Formation energy and density of states near the Fermi level of crystals that contain indium

Here we give the formation energy and density of states near the Fermi level for 10 crystals that contain indium. These are calculated values, obtained with LDA in Quantum ESPRESSO. Mean atomic masses were not computed in this study but derived from the formulas.

| crystal | structure | formation energy (eV/atom) | DOS within 0.2 eV of the Fermi level (states/eV per atom) | mean atomic mass (u) |
|---|---|---|---|---|
| Mn6ZnInN2 | P4/mmm | −0.3467 | 0.887 | 54 |
| In4Pd3 | I4/mmm | −0.4413 | 0.255 | 111 |
| InB3P4 | P-4m2 | −0.1389 | 0.106 | 34 |
| InPd2As | Pmn2_1 | −0.4664 | 0.277 | 101 |
| In3As2N | P3m1 | 0.0109 | 0.131 | 85 |
| In4Sb3N | Amm2 | 0.1098 | 0.302 | 105 |
| InNi4Sb | P-6m2 | −0.1207 | 0.611 | 79 |
| InPt2As | Pmn2_1 | −0.3944 | 0.290 | 145 |
| In4Ag3 | I4/mmm | −0.0007 | 0.324 | 112 |
| In3AsPN | P3m1 | −0.0182 | 0.116 | 77 |

Set against the formation energy, the mean atomic mass of these crystals shows no evident trend. Mean formation energy: −0.0611 eV/atom for the 4 crystals that contain nitrogen, −0.2604 eV/atom for all others. At the two ends of the formation energy range stand In4Sb3N, at the top with 0.1098 eV/atom, and InPd2As, at the bottom with −0.4664 eV/atom.